### Surface energy, density of states near the Fermi level, work function and mean nearest-neighbour distance across films that contain zirconium

The values in this table are surface energy, density of states near the Fermi level, work function and mean nearest-neighbour distance for 20 films that contain zirconium, calculated in GPAW at the PBEsol level.

\begin{tabular}{lrrrrrr}
\hline
crystal & crystal structure & film & surface energy (J/m²) & DOS within 0.2 eV of the Fermi level (states/eV per atom) & work function (eV) & mean nearest-neighbour distance (Å) \\
\hline
ZrTi2CN2(110) & I4mm & 8.7 Å & 1.511 & 0.27 & 2.938 & 2.068 \\
ZrWC2(11-20) & P-6m2 & 7.6 Å & 2.736 & 0.52 & 3.452 & 2.109 \\
ZrVC2(110) & P4/mmm & 8.9 Å & 1.213 & 0.36 & 3.650 & 2.110 \\
ZrTa2C3(10-10) & P-3m1 & 11.0 Å & 3.973 & 0.28 & 4.457 & 2.116 \\
ZrNbC2(10-10) & R-3m & 3.7 Å & 2.997 & 0.32 & 3.207 & 2.117 \\
ZrTiC2(11-20) & R-3m & 8.0 Å & 3.570 & 0.42 & 3.751 & 2.141 \\
Zr2TiN3(001) & Immm & 18.9 Å & 2.904 & 0.47 & 2.970 & 2.163 \\
ZrHf2C3(001) & Immm & 19.6 Å & 3.901 & 0.28 & 3.628 & 2.272 \\
ZrHfCo4Si4(010) & C2/m & 5.5 Å & 2.856 & 1.01 & 4.612 & 2.318 \\
ZrTaSi4(110) & F222 & 6.4 Å & 2.541 & 0.58 & 4.151 & 2.502 \\
ZrTiSi3Ge(100) & C2 & 6.5 Å & 1.817 & 0.60 & 4.149 & 2.551 \\
Zr2Ni(101) & I4/mcm & 6.0 Å & 1.973 & 1.20 & 3.646 & 2.585 \\
ZrTa2Ga9(100) & C2/m & 20.7 Å & 1.432 & 0.34 & 4.294 & 2.658 \\
ZrTi3(0001) & P6\_3/mmc & 4.7 Å & 1.807 & 1.61 & 3.864 & 2.664 \\
ZrGe(100) & NiAs type & 5.6 Å & 1.718 & 1.10 & 3.998 & 2.678 \\
Zr2Si(101) & I4/mcm & 8.2 Å & 2.206 & 0.89 & 3.395 & 2.709 \\
Zr3Ga2(100) & P4/mbm & 7.3 Å & 2.195 & 1.42 & 3.781 & 2.715 \\
ZrAu2(110) & I4/mmm & 10.0 Å & 1.300 & 0.48 & 4.457 & 2.863 \\
Zr2Al(11-20) & P6\_3/mmc & 4.9 Å & 1.814 & 1.61 & 3.909 & 2.869 \\
ZrHfAu4(100) & C2/m & 4.4 Å & 1.585 & 0.95 & 5.060 & 2.870 \\
\hline
\end{tabular}

A similar mean nearest-neighbour distance does not mean a similar density of states near the Fermi level. ZrTa2Ga9(100) has 2.658 Å and ZrGe(100) has 2.678 Å, yet the densities of states near the Fermi level are 0.34 states/eV per atom and 1.10 states/eV per atom. Crystals with a larger mean nearest-neighbour distance tend to have a higher density of states near the Fermi level as well, though this is a tendency rather than a strict rule. The trend does not hold everywhere. ZrHf2C3(001) has a larger mean nearest-neighbour distance than ZrWC2(11-20) (2.272 Å vs. 2.109 Å), and still its density of states near the Fermi level (0.28 states/eV per atom) is lower than that of ZrWC2(11-20) (0.52 states/eV per atom). A similar case is ZrAu2(110) against ZrHfCo4Si4(010). The mean nearest-neighbour distance of ZrAu2(110) is larger (2.863 Å versus 2.318 Å), but its density of states near the Fermi level of 0.48 states/eV per atom is lower than the 1.01 states/eV per atom of ZrHfCo4Si4(010). The mean density of states near the Fermi level is 0.35 states/eV per atom for the 7 crystals that contain carbon and 0.94 states/eV per atom for all the others.